### Fermi velocity and density, crystals of space group C2/m

Calculated Fermi velocity and density for 8 crystals of space group C2/m. Method PBE, program unnamed.

```
crystal  mean Fermi velocity (×10⁵ m/s)  density (g/cm³)
Cu2H                               9.08              8.0
GaInAs2                            6.97              6.4
Se                                 5.89              5.6
RhIr3                              5.42             19.6
AgAuPd2                            5.29             13.0
S                                  4.57              2.6
V2H                                3.35              5.9
FeNi                               2.74              8.4
```

No clear relation between Fermi velocity and density in this table. RhIr3 has the highest density in the table, 19.6 g/cm³. S has the lowest, 2.6 g/cm³.